Elastic constant C12 and density of states near the Fermi level across a set of crystals of space group Pm-3n

Here we look at 11 crystals of space group Pm-3n. For each one, the elastic constant C12 and density of states near the Fermi level were computed with PBEsol, using VASP, and the results are collected in the table.

\begin{tabular}{lrr}
\hline
crystal & C12 (GPa) & DOS within 0.2 eV of the Fermi level (states/eV per atom) \\
\hline
GaMo3 & 142.87 & 0.4 \\
Al3Pt & 115.54 & 0.3 \\
Mo3Ge & 152.29 & 0.5 \\
Ti3Hg & 68.86 & 0.8 \\
Ta3Sb & 113.48 & 0.3 \\
Ti3Sb & 83.18 & 1.6 \\
PtW3 & 174.40 & 0.9 \\
Nb3Sb & 112.67 & 0.6 \\
W3Si & 164.14 & 0.4 \\
Mo3Si & 151.53 & 0.5 \\
PtMo3 & 171.44 & 1.0 \\
\hline
\end{tabular}

The density of states near the Fermi level and the elastic constant C12 do not follow each other in any clear way across these crystals. A mean elastic constant C12 of 103.11 GPa for the 3 crystals that contain antimony stands against 142.63 GPa for all the others.